## Bulk modulus, band gap and mean nearest-neighbour distance of crystals of three elements

This table covers 7 crystals of three elements. For each crystal it gives the bulk modulus, band gap and mean nearest-neighbour distance. The values come from calculations with rVV10 in the unnamed plane-wave code.

```
crystal,structure,bulk modulus (GPa),band gap (eV),mean nearest-neighbour distance (Å)
WMoTe4,Cm,40.0,0.78,2.7658
SeCO,R3m,9.2,3.58,1.3553
NiSbS3,C2/m,61.0,0.00,2.3889
GeSnI4,P2/m,18.5,1.59,3.1006
TaNb3S8,P-3m1,46.5,0.00,2.4986
YInP2,P4/mmm,74.2,0.00,2.8219
PdSiS3,C2/m,30.0,1.04,2.2079
```

No crystal in the table has a bulk modulus above that of YInP2, which is 74.2 GPa. No crystal has one below that of SeCO, which is 9.2 GPa. As a rule, a higher bulk modulus goes with a smaller band gap in this table.